# Vanadium-doped crystals: maximum atomic spin moment, change in volume per atom, gap between filled and empty levels and distance to the site's neighbours

The table below lists 12 vanadium-doped crystals with their maximum atomic spin moment, change in volume per atom, gap between filled and empty levels and distance to the site's neighbours, all of them calculated with r2SCAN in the unnamed code.

\begin{tabular}{lrrrrrr}
\hline
crystal & crystal structure & defect & max. spin moment of an atom (μB) & change in volume (\%) & gap between filled and empty levels (eV) & mean distance to neighbours (Å) \\
\hline
SiO2 & rutile & V-doped, cell of 48 atoms & 0.9 & 1.5 & 1.3 & 1.881 \\
MgO & rock salt & V-doped, cell of 54 atoms & 2.4 & 0.4 & 2.1 & 2.140 \\
ZnGeN2 & Pna2\_1 & V-doped, cell of 32 atoms & 0.8 & 0.3 & 0.7 & 1.882 \\
CuSbS2 & Pnma & V-doped, cell of 32 atoms & 2.0 & 0.2 & 0.0 & 2.349 \\
CaMoO4 & I4\_1/a & V-doped, cell of 48 atoms & 0.2 & -0.3 & 0.0 & 1.721 \\
ZrO2 & Pca2\_1 & V-doped, cell of 48 atoms & 0.8 & -0.3 & 1.2 & 2.122 \\
HfTi3O8 & Immm & V-doped, cell of 36 atoms & 0.8 & -0.5 & 0.4 & 1.950 \\
GeTe & R3m & V-doped, cell of 32 atoms & 2.7 & -1.1 & 0.6 & 2.939 \\
Ba2SnO4 & I4/mmm & V-doped, cell of 35 atoms & 0.9 & -1.6 & 1.1 & 1.975 \\
PbSe & rock salt & V-doped, cell of 32 atoms & 2.7 & -1.8 & 0.3 & 2.826 \\
Sr2SnO4 & Cmce & V-doped, cell of 28 atoms & 0.9 & -2.5 & 0.9 & 1.950 \\
HgTe & P3\_221 & V-doped, cell of 24 atoms & 2.7 & -2.8 & 0.7 & 2.791 \\
\hline
\end{tabular}

The maximum atomic spin moment and the distance to the site's neighbours go the same way on the whole, in that the larger the one, the larger the other, as a rule rather than without fail. Compare V-doped SiO2 with V-doped ZrO2. The maximum atomic spin moment is larger for V-doped SiO2 (0.9 μB against 0.8 μB), but the distance to the site's neighbours of V-doped SiO2 is smaller (1.881 Å against 2.122 Å). The 7 crystals that contain oxygen have a mean distance to the site's neighbours of 1.963 Å, while the others average 2.557 Å.